### Table of mean nearest-neighbour distance and density for crystals of space group P6_3/mmc

Listed below are 14 crystals of space group P6_3/mmc together with their mean nearest-neighbour distance and density, as obtained from calculations with PET-MAD-S 1.6 in UPET.

```
crystal	mean nearest-neighbour distance (Å)	density (g/cm³)
NaAuS	2.683	6.74
Hf2CS	2.381	11.21
V2GaC	2.182	6.48
NaInO2	2.129	4.66
PbClF	2.693	6.82
AlAgSe2	2.497	5.23
MgSn3	3.236	6.20
PbS	2.894	6.12
ScTaN2	2.206	9.82
Nb3Al3C5	2.085	5.60
Mg3Cd	3.079	3.59
Ba3BiN	2.915	6.14
K3Sb	3.556	2.29
Li3As	2.540	2.50
```

The mean nearest-neighbour distance ranges from 2.085 Å for Nb3Al3C5 to 3.556 Å for K3Sb. The density and the mean nearest-neighbour distance do not appear to be related in any systematic way for these crystals.